Computed mean nearest-neighbour distance and density of states near the Fermi level of selected crystals that contain oxygen

Here we collect calculated mean nearest-neighbour distance and density of states near the Fermi level for 12 crystals that contain oxygen. The calculations used WC and were run in GPAW. No calculation was needed for the mean atomic mass, since it follows from the formula.

| crystal | mean atomic mass (u) | mean nearest-neighbour distance (Å) | DOS within 0.2 eV of the Fermi level (states/eV per atom) |
|---|---|---|---|
| CaCuO2 (P4/mmm) | 34 | 2.0596 | 0.18 |
| CuO (P4_2/mmc) | 40 | 1.9368 | 0.56 |
| ZnO (CsCl type) | 41 | 2.2919 | 0.27 |
| RuO2 (rutile) | 44 | 1.9313 | 0.57 |
| LiInO (P4/mmm) | 46 | 2.1570 | 0.16 |
| SrRuO3 (cubic perovskite) | 47 | 2.1161 | 0.64 |
| LaAgO3 (cubic perovskite) | 59 | 2.1867 | 0.17 |
| CdO (CsCl type) | 64 | 2.4955 | 0.29 |
| IrO2 (rutile) | 75 | 1.9519 | 0.48 |
| LaO (rock salt) | 77 | 2.5513 | 0.49 |
| HgO (CsCl type) | 108 | 2.5758 | 0.49 |
| Hg2O (Pn-3m) | 139 | 2.2273 | 0.22 |

SrRuO3 has the highest density of states near the Fermi level in the table (0.64 states/eV per atom), and LiInO the lowest (0.16 states/eV per atom). The density of states near the Fermi level and the mean nearest-neighbour distance do not appear to be related in any clear way for these crystals. Down the group, the density of states near the Fermi level rises steadily: ZnO 0.27 states/eV per atom, CdO 0.29 states/eV per atom, HgO 0.49 states/eV per atom.